Here are calculated values for 11 crystals of space group I-4 that contain sulfur, covering volume per atom, bulk modulus and Debye temperature, obtained with PET-OMAD-S using UPET.

\begin{tabular}{lrrr}
\hline
crystal & volume per atom (Å³) & bulk modulus (GPa) & elastic Debye temperature (K) \\
\hline
BeSO4 & 11.94 & 32.0 & 547.5 \\
BPS4 & 18.63 & 42.9 & 436.3 \\
Li2AlBS4 & 17.09 & 56.0 & 432.4 \\
ZnCuAgSiS4 & 18.82 & 80.2 & 319.6 \\
Al2CuAgS4 & 19.32 & 79.9 & 317.4 \\
Ga2CdS4 & 22.20 & 39.8 & 277.2 \\
TiSnS4 & 25.68 & 13.1 & 184.8 \\
CdSO4 & 17.82 & 16.8 & 184.1 \\
InTlTeS4 & 26.02 & 18.0 & 166.9 \\
ZrSnS4 & 28.28 & 11.1 & 148.8 \\
HfSnS4 & 28.00 & 12.2 & 143.6 \\
\hline
\end{tabular}

The volume per atom is largest for ZrSnS4, at 28.28 Å³, and smallest for BeSO4, at 11.94 Å³. Crystals with a higher Debye temperature tend to have a smaller volume per atom, though the trend is not strict. One pair that goes against the trend is Al2CuAgS4 and CdSO4. The Debye temperature is 317.4 K for Al2CuAgS4 and 184.1 K for CdSO4, while the volume per atom is 19.32 Å³ and 17.82 Å³, so the volume per atom of Al2CuAgS4 is larger despite its higher Debye temperature. TiSnS4 and CdSO4 are close in Debye temperature (184.8 K compared with 184.1 K) while their volume per atom values, 25.68 Å³ and 17.82 Å³, are well apart.